## Table: change in volume per atom, substitution energy and distance to the site's neighbours for point defects in crystals that contain carbon

The table lists change in volume per atom, substitution energy and distance to the site's neighbours for 8 point defects in crystals that contain carbon, calculated with PET-OMat-S+D3(BJ) in UPET.

```json
[
  {"crystal": "AgBC4N4", "crystal structure": "P-43m", "defect": "P-doped, cell of 40 atoms", "change in volume (%)": -0.934, "substitution energy (eV)": 1.916, "mean distance to neighbours (Å)": 1.54},
  {"crystal": "C", "crystal structure": "diamond", "defect": "Li-doped, cell of 54 atoms", "change in volume (%)": 1.405, "substitution energy (eV)": 7.131, "mean distance to neighbours (Å)": 1.83},
  {"crystal": "TiSiC2", "crystal structure": "P3m1", "defect": "Al-doped, cell of 32 atoms", "change in volume (%)": 1.034, "substitution energy (eV)": 1.248, "mean distance to neighbours (Å)": 2.01},
  {"crystal": "Si3GeC4", "crystal structure": "P-43m", "defect": "Sb-doped, cell of 32 atoms", "change in volume (%)": 1.649, "substitution energy (eV)": 1.974, "mean distance to neighbours (Å)": 2.08},
  {"crystal": "Si5SnC6", "crystal structure": "R3", "defect": "Sb-doped, cell of 48 atoms", "change in volume (%)": -0.233, "substitution energy (eV)": 0.679, "mean distance to neighbours (Å)": 2.09},
  {"crystal": "SiC", "crystal structure": "zinc blende", "defect": "Au-doped, cell of 54 atoms", "change in volume (%)": 1.440, "substitution energy (eV)": 6.359, "mean distance to neighbours (Å)": 2.09},
  {"crystal": "ZnCN2", "crystal structure": "I-42d", "defect": "Hg-doped, cell of 48 atoms", "change in volume (%)": 2.310, "substitution energy (eV)": 2.228, "mean distance to neighbours (Å)": 2.29},
  {"crystal": "Ti2CO2", "crystal structure": "I-4m2", "defect": "P-doped, cell of 25 atoms", "change in volume (%)": 3.351, "substitution energy (eV)": -1.448, "mean distance to neighbours (Å)": 2.50}
]
```

As a rule, where the distance to the site's neighbours is larger, the change in volume per atom is larger too. Compare Sb-doped Si5SnC6 with Li-doped C: the distance to the site's neighbours of Sb-doped Si5SnC6 is larger at 2.09 Å (against 1.83 Å), but its change in volume per atom of -0.233 % is smaller than the 1.405 % of Li-doped C. The change in volume per atom is largest for P-doped Ti2CO2, at 3.351 %, and smallest for P-doped AgBC4N4, at -0.934 %.